**Results for crystals that contain chromium: net spin moments per atom**

The values in the table come from revPBE calculations in GPAW and give the net spin moments per atom of 8 crystals that contain chromium. The crystal structures come from an earlier relaxation with PBEsol. Unlike the other values, the mean atomic mass follows from the formula and requires no calculation.

| crystal | mean atomic mass (u) | net moment per atom (μB) |
|---|---|---|
| Ta2CrC3 (Immm) | 75.0 | 0.354 |
| TiCrCN (Cm) | 31.5 | 0.000 |
| CrAl2N3 (Pmmn) | 24.7 | 0.434 |
| TiCrCN (R3m) | 31.5 | 0.457 |
| CrCdSe2 (R3m) | 80.6 | 1.000 |
| CrCdTe2 (R3m) | 104.9 | 1.000 |
| Cr4InAuSe8 (F-43m) | 82.3 | 0.855 |
| MnCrO4 (Cmmm) | 28.5 | 0.156 |

Splitting the table, we find a mean net spin moment per atom of 0.270 μB for the 3 crystals that contain carbon and of 0.689 μB for the rest. In most cases, a crystal with a higher mean atomic mass also has a larger net spin moment per atom. TiCrCN (Cm) and CrAl2N3 go against this tendency: TiCrCN (Cm) has the higher mean atomic mass (31.5 u against 24.7 u), yet its net spin moment per atom is smaller (0.000 μB against 0.434 μB).